**Table of effective electron mass, minimum direct gap and effective hole mass for crystals of 5 elements**

For 9 crystals of 5 elements, the table gives the effective electron mass, minimum direct gap and effective hole mass as we calculate them with GLLB-SC, using GPAW. All structures have already been relaxed with r2SCAN, and we use them as they are. The formula alone gives the mean atomic mass, so this column is not a calculated result.

| crystal | structure | electron mass (mₑ) | minimum direct gap (eV) | mean atomic mass (u) | hole mass (mₑ) |
|---|---|---|---|---|---|
| Zn2CdHg3Se3S3 | P31m | 0.07 | 0.81 | 98 | 0.2 |
| Ge2Sn6Te2Se5S | Pm | 0.36 | 1.45 | 96 | 0.5 |
| Mg2ZnHgTe3S | Pmm2 | 0.15 | 1.44 | 91 | 0.6 |
| ZnBe5Cd3Hg3S12 | P31m | 0.23 | 1.85 | 60 | 0.5 |
| Mg3ZnCd2Se3S3 | Cm | 0.21 | 3.22 | 58 | 0.5 |
| Mg3Zn2CdSe3S3 | P31m | 0.19 | 3.19 | 54 | 0.4 |
| Mg2ZnCdSeS3 | Cm | 0.23 | 3.76 | 50 | 0.6 |
| MgCdGeSnO6 | R3 | 0.29 | 3.59 | 42 | 2.2 |
| Ba2SrSi6N2O12 | P3 | 0.49 | 8.43 | 33 | 2.2 |

The effective electron mass ranges from 0.07 mₑ for Zn2CdHg3Se3S3 to 0.49 mₑ for Ba2SrSi6N2O12. The minimum direct gap tends to rise with the effective electron mass: where the effective electron mass is larger, the minimum direct gap is mostly larger too. The tendency does not hold for Ge2Sn6Te2Se5S and Mg3ZnCd2Se3S3. Although Ge2Sn6Te2Se5S has the larger effective electron mass of the two, 0.36 mₑ against 0.21 mₑ, its minimum direct gap of 1.45 eV is smaller than the 3.22 eV of Mg3ZnCd2Se3S3. The mean effective electron mass comes to 0.18 mₑ for the 6 crystals that contain zinc and to 0.38 mₑ for the others.